### Calculated elastic constant C12 and Young's modulus of crystals that contain nickel

In UPET 0.3.1, with PET-OMat-S, the elastic constant C12 and Young's modulus were calculated for 9 crystals that contain nickel, and the table reports the results. The mean atomic mass is not a calculated result but follows from the formula.

| crystal | structure | mean atomic mass (u) | C12 (GPa) | Young's modulus (GPa) |
|---|---|---|---|---|
| Ni3Pt3Sb2 | P-4m2 | 125.6 | 168.8 | 68.6 |
| Co4Ni3W | P-4m2 | 74.5 | 163.1 | 260.4 |
| Ni8PI | P-4 | 62.7 | 134.5 | 58.8 |
| NiCu3Pt2 | P-3m1 | 106.6 | 130.9 | 195.6 |
| MnCo6Ni5 | P3m1 | 58.5 | 112.0 | 231.0 |
| NiMoGe4 | R-3m | 74.2 | 107.3 | 86.8 |
| In3Co2Ni | P-3m1 | 86.8 | 87.5 | 108.3 |
| Sr2NiOsO6 | P4/mmm | 52.0 | 86.7 | 159.8 |
| HfNiPb | half-Heusler | 148.1 | 67.2 | 166.8 |

Between the elastic constant C12 and the Young's modulus, no clear relation can be seen in these results.